For 11 crystals that contain aluminium, the mean nearest-neighbour distance and density were calculated in UPET with PET-OMat-S, and the table collects the results. Unlike the other columns, the mean atomic mass was fixed by the formula alone.

| crystal | structure | mean nearest-neighbour distance (Å) | density (g/cm³) | mean atomic mass (u) |
|---|---|---|---|---|
| AlCo2O4 | spinel | 1.877 | 4.935 | 29.8 |
| K4AlCuF8 | C2/m | 2.148 | 2.889 | 28.5 |
| Ti3Nb3Al2C4 | P3m1 | 2.272 | 5.466 | 43.7 |
| Al2GaP3 | I-4m2 | 2.383 | 2.871 | 36.1 |
| Al3CoNi2 | Cmmm | 2.483 | 5.981 | 42.9 |
| Al2NiPt | P4/mmm | 2.557 | 9.555 | 76.9 |
| Al7Cu3Ir2Ru2 | P4mm | 2.567 | 8.531 | 69.0 |
| Al2Ir | P4/mmm | 2.569 | 7.863 | 82.1 |
| Al2GaInSe6 | R3 | 2.584 | 5.197 | 71.2 |
| AlAgPtRu | P4/nmm | 2.686 | 11.796 | 107.8 |
| Al2GaInTe3Se | Immm | 2.856 | 5.625 | 87.5 |

Where the mean atomic mass was higher, the mean nearest-neighbour distance was usually larger too. A counterexample was AlCo2O4 compared with K4AlCuF8. Its mean atomic mass of 29.8 u exceeded the 28.5 u of K4AlCuF8, but its mean nearest-neighbour distance of 1.877 Å was smaller than the 2.148 Å of K4AlCuF8.